Point defects in crystals that contain oxygen: maximum atomic spin moment and gap between filled and empty levels

Calculated values of the maximum atomic spin moment and gap between filled and empty levels for 9 point defects in crystals that contain oxygen are collected in the table. The calculations used PBEsol in GPAW 26.7.0.

```
crystal   crystal structure                                      defect  max. spin moment of an atom (μB)  gap between filled and empty levels (eV)
HfSO                  P2_13                Hf vacancy, cell of 23 atoms                             0.006                                     0.000
AlInO3                  R32                  Cd-doped, cell of 40 atoms                             0.068                                     0.000
CaMgC2O6                R-3                Mg vacancy, cell of 39 atoms                             0.101                                     0.027
Si2N2O               Cmc2_1                 N vacancy, cell of 29 atoms                             0.174                                     0.596
GeO2                 P3_221                                    16.7% Bi                             0.188                                     0.211
SiO2                 P3_121                                    11.1% Sb                             0.197                                     0.562
NaHO                      –                                25% P, sheet                             0.311                                     0.000
Zr3HfO8                Amm2  Zr vacancy (site 1 of 2), cell of 23 atoms                             0.414                                     0.108
MnP2O6                P-31m                   F-doped, cell of 27 atoms                             4.209                                     0.000
```

For these crystals, the maximum atomic spin moment does not follow the gap between filled and empty levels in any clear way.